### Films that contain hafnium: density of states near the Fermi level and work function

This table gives density of states near the Fermi level and work function for 11 films that contain hafnium. None of these values are measured. They come from PBE calculations carried out in Quantum ESPRESSO.

| crystal | crystal structure | film | DOS within 0.2 eV of the Fermi level (states/eV per atom) | work function (eV) |
|---|---|---|---|---|
| HfTiSi4(010) | Amm2 | 7.2 Å | 0.716 | 4.5 |
| Hf3N2(11-20) | R3m | 9.6 Å | 0.615 | 3.5 |
| BaHfBiSb(11-20) | R3m | 6.6 Å | 0.864 | 3.3 |
| HfWC(11-20) | – | 8 Å, Hf at the surface | 0.706 | 3.5 |
| Zr2Hf3C5(001) | – | 12 Å, Zr at the surface | 0.152 | 4.0 |
| ZrHfN(100) | Pmn2_1 | 4.9 Å | 0.932 | 3.5 |
| Zr2Hf3W5C5(11-20) | – | 8 Å, Zr at the surface | 0.711 | 3.3 |
| ZrHfGe2(100) | Pmmn | 6.0 Å | 0.755 | 4.1 |
| Hf2TiCN2(10-10) | P-3m1 | 11.0 Å | 0.368 | 3.7 |
| Zr2Hf3(001) | C2/m | 21.7 Å | 1.167 | 3.7 |
| Hf5CN4(110) | I4/m | 5.1 Å | 0.283 | 2.7 |

HfTiSi4(010) has the largest work function in the table (4.5 eV), and Hf5CN4(110) the smallest (2.7 eV). In this table there is no clear relation between the work function and the density of states near the Fermi level. The 4 crystals that contain nitrogen have a mean work function of 3.4 eV, compared with 3.8 eV for the others.